The table below lists the change in volume per atom and distance to the site's neighbours of 8 point defects in crystals that contain gallium, all calculated with MACE-MPA-0 in MACE 0.3.16.

```
crystal	crystal structure	defect	change in volume (%)	mean distance to neighbours (Å)
GaCuSe2	I-42d	Ni-doped, cell of 32 atoms	-0.7	2.376
ScAl2GaAs4	I4/mmm	O-doped, cell of 32 atoms	-0.4	2.445
Ga4As3N	Cm	8.33% Ge	0.0	2.472
GaFe3	P6_3/mmc	Ni-doped, cell of 24 atoms	0.0	2.583
GaBi	zinc blende	Cd-doped, cell of 32 atoms	0.8	2.888
AlGaInAs3	P3m1	Hg-doped, cell of 24 atoms	2.1	2.662
AlGa2PN2	Cm	25% Hg	4.7	2.319
GaN	Cmc2_1	25% Eu, −1.2% biaxial strain in the (11-20) plane	11.8	2.210
```

Knowing the change in volume per atom of a crystal here does not tell you much about its distance to the site's neighbours. No crystal in the table has a change in volume per atom above that of GaN with 25% Eu (11.8 %) or below that of Ni-doped GaCuSe2 (-0.7 %).